# Calculated density of states near the Fermi level, maximum atomic spin moment and lattice parameter a for crystals of space group P3m1

Listed below are 10 crystals of space group P3m1 together with their density of states near the Fermi level, maximum atomic spin moment and lattice parameter a. The values come from rev-vdW-DF2 calculations performed in VASP.

```
crystal      DOS within 0.2 eV of the Fermi level (states/eV per atom)  max. spin moment of an atom (μB)  a (Å)
Ti2Si3Sn2C3                                                        0.6                             0.378  3.150
VSi3C4                                                             0.3                             0.410  3.093
TiSnPbC                                                            0.8                             0.905  3.431
VSnTe3Se                                                           0.5                             0.993  3.643
ZrTiVS6                                                            0.3                             1.075  3.445
V2Si3Sn2C3                                                         0.7                             1.670  3.141
VGe2SbSe5                                                          0.4                             2.011  3.907
VGe2SbTe5                                                          0.4                             2.106  4.160
Ti2CrSe4S2                                                         0.4                             2.442  3.454
MnIn2GeTe5                                                         0.4                             3.890  4.192
```

Taken as a whole, the entries with a larger lattice parameter a also show a larger maximum atomic spin moment in most cases. One departure concerns TiSnPbC and V2Si3Sn2C3. The lattice parameter a is 3.431 Å for TiSnPbC and 3.141 Å for V2Si3Sn2C3, while the maximum atomic spin moment is 0.905 μB and 1.670 μB respectively, so the maximum atomic spin moment of TiSnPbC is smaller despite the larger lattice parameter a. Averaged over the 3 crystals that contain germanium, the maximum atomic spin moment is 2.669 μB. The remaining crystals average 1.125 μB. Although their lattice parameters a are almost equal, at 3.431 Å and 3.454 Å, TiSnPbC and Ti2CrSe4S2 differ markedly in maximum atomic spin moment: 0.905 μB against 2.442 μB.